Below are 8 crystals that contain calcium with their shear modulus and bulk modulus, as calculated using VASP with PBE.

```json
[
  {"crystal": "CaNb2O6 (Fm-3m)", "shear modulus (GPa)": 100, "bulk modulus (GPa)": 194.1},
  {"crystal": "CaTiSeO2 (P3m1)", "shear modulus (GPa)": 39, "bulk modulus (GPa)": 100.2},
  {"crystal": "CaMg7Si4 (P-43m)", "shear modulus (GPa)": 38, "bulk modulus (GPa)": 51.0},
  {"crystal": "Ca3PbF8 (Pm-3m)", "shear modulus (GPa)": 32, "bulk modulus (GPa)": 75.0},
  {"crystal": "Ca3SiS (Pm-3m)", "shear modulus (GPa)": 28, "bulk modulus (GPa)": 40.8},
  {"crystal": "Ca2CrWO8 (I-4m2)", "shear modulus (GPa)": 27, "bulk modulus (GPa)": 69.9},
  {"crystal": "CaTl (CsCl type)", "shear modulus (GPa)": 17, "bulk modulus (GPa)": 31.2},
  {"crystal": "Sr5Ca3 (I4/mmm)", "shear modulus (GPa)": 6, "bulk modulus (GPa)": 13.4}
]
```

At the top of the bulk modulus range sits CaNb2O6 with 194.1 GPa. At the bottom is Sr5Ca3 with 13.4 GPa. As a general tendency, a higher bulk modulus goes with a higher shear modulus in this table. One exception: Ca3PbF8 has the higher bulk modulus (75.0 GPa against 51.0 GPa for CaMg7Si4), yet its shear modulus (32 GPa) is lower than that of CaMg7Si4 (38 GPa).